### Calculated mean nearest-neighbour distance and elastic constant C11 of crystals that contain nitrogen

For 15 crystals that contain nitrogen, the table lists the mean nearest-neighbour distance and elastic constant C11 as computed with PET-OMat-S. I ran all calculations in UPET.

```
crystal	mean nearest-neighbour distance (Å)	C11 (GPa)
VN (WC type)	2.063	680.9
TaNb2N3 (P-6m2)	2.237	601.2
W3MoN4 (P-6m2)	2.197	587.5
CrMoN2 (P6_3/mmc)	2.070	538.0
Hf3TiN4 (Pm-3m)	2.239	530.6
CrMo3N4 (P-6m2)	2.114	528.0
Ti2Nb2VN5 (I4mm)	2.115	468.4
TlMo3N (Pm-3m)	2.271	404.2
AlB4P4N (R3m)	1.888	358.0
BSbN2 (R3m)	1.737	340.3
Nb4CN4 (I4/m)	2.126	317.9
W2SiN (P4/mmm)	2.352	312.9
HfCdN2 (I4_1/amd)	2.225	311.9
Pt3N (P6_322)	2.131	231.2
Ga8P3N5 (P3m1)	2.068	185.5
```

I find the highest elastic constant C11 for VN and the lowest for Ga8P3N5, at 680.9 GPa and 185.5 GPa respectively. No consistent trend links the mean nearest-neighbour distance to the elastic constant C11 among these crystals.